For 16 point defects in crystals that contain potassium, gap between filled and empty levels and maximum shift of a host atom were computed with VASP 6.6.1 at the PBEsol level and are collected below.

```
crystal   crystal structure                                      defect  gap between filled and empty levels (eV)  max. shift of a host atom (Å)
K4SnTe4               P-43m                Te vacancy, cell of 35 atoms                                      0.51                           0.29
KAuCl4               P2_1/c  Au vacancy (site 2 of 2), cell of 23 atoms                                      0.07                           1.18
KNbO3                   R3m                 O vacancy, cell of 34 atoms                                      0.00                           0.32
KPt2S3                 R-3m           Pt interstitial, cell of 25 atoms                                      0.87                           0.42
KMgF3      cubic perovskite            O interstitial, cell of 41 atoms                                      3.33                           1.11
KCu3O2                 R-3m           Cu interstitial, cell of 25 atoms                                      0.00                           2.19
KZnBi                P4/nmm                Zn vacancy, cell of 23 atoms                                      0.00                           0.13
KYSO                   Pmm2                 O vacancy, cell of 31 atoms                                      0.86                           0.22
KLiTa2O6                 R3            K interstitial, cell of 31 atoms                                      0.00                           3.78
K5SnAs3              P2_1/c           Sn interstitial, cell of 37 atoms                                      0.34                           1.81
K2BrCl                 R-3m                Br vacancy, cell of 27 atoms                                      0.10                           0.01
K2NbSbO6               Pmm2   O vacancy (site 5 of 5), cell of 29 atoms                                      0.27                           0.23
RbKSn2O3               R-3m                 O vacancy, cell of 27 atoms                                      0.44                           0.29
KH                rock salt            H interstitial, cell of 33 atoms                                      0.62                           1.13
KLiAgI3                Pmm2          K-on-Ag antisite, cell of 24 atoms                                      2.65                           0.62
KLuF4                  R-3m          K-on-Lu antisite, cell of 24 atoms                                      0.00                           0.33
```

Within this table, gap between filled and empty levels gives little indication of maximum shift of a host atom.